# Change in volume per atom and density of states near the Fermi level of point defects in crystals that contain copper

The table below lists the change in volume per atom and density of states near the Fermi level of 10 point defects in crystals that contain copper. All values were calculated with PBE in SIESTA.

```
crystal,crystal structure,defect,change in volume (%),DOS within 0.4 eV of the Fermi level (states/eV per atom)
SrCu2Sb2,P4/nmm,25% Au,4.0,0.27
Ni3Cu3Sn2,P-6m2,16.7% Ag,2.9,0.59
ZnCuS2,P-4m2,12.5% In,1.6,0.58
CuPdP,P-62m,16.7% S,1.0,0.43
Cu3PtSn4,P2/m,8.33% Zn,0.8,0.38
Cu3Ag3Sn2,Pmm2,8.33% Au,0.2,0.27
Cu2NF,P-4m2,12.5% C,-0.4,0.35
CuAuSn2,P3m1,16.7% In,-0.5,0.35
CuAu5Sn6,P-3m1,6.67% Pd,-0.9,0.35
TlCu2Se2,I4/mmm,25% S,-2.0,0.54
```

There is no discernible relation between the density of states near the Fermi level and the change in volume per atom in these data.